# Table of ionisation energy and band gap, films with (11-20) faces

This memo covers 10 films with (11-20) faces. For each, ionisation energy and band gap were calculated with PBE, using VASP.

```
crystal                crystal structure                     film  ionisation energy (eV)  band gap (eV)
AlIn4As2P3(11-20)                    R3m                    4.2 Å                    5.39          1.805
In2B2SbP3(11-20)                       –   7 Å, Sb at the surface                    4.60          0.357
LiGaSe2(11-20)                       R3m                   16.2 Å                    5.48          0.688
HgSe(11-20)                     wurtzite                    6.6 Å                    5.58          1.006
NaCaLaI6(11-20)                     P312                    4.0 Å                    6.04          2.299
SiGe3(11-20)                         R3m         12.0 Å, H-capped                    4.41          0.798
Al3In2As3P2(11-20)                   R3m                    6.2 Å                    5.32          0.553
Ga5In10Sb4As11(11-20)                  –  11 Å, Sb at the surface                    4.69          0.599
GaAlP2(11-20)                       P3m1                   11.7 Å                    5.57          1.516
CsNaCl2(11-20)                      R-3m                   11.1 Å                    5.60          4.163
```

- The trend is positive. Crystals whose ionisation energy is higher usually show a larger band gap.
- Al3In2As3P2(11-20) and SiGe3(11-20) do not fit. With 5.32 eV against 4.41 eV, Al3In2As3P2(11-20) has the higher ionisation energy. Its band gap, 0.553 eV, is nonetheless smaller than that of SiGe3(11-20), 0.798 eV.
- NaCaLaI6(11-20) has the highest ionisation energy in the table, at 6.04 eV. SiGe3(11-20) has the lowest, at 4.41 eV.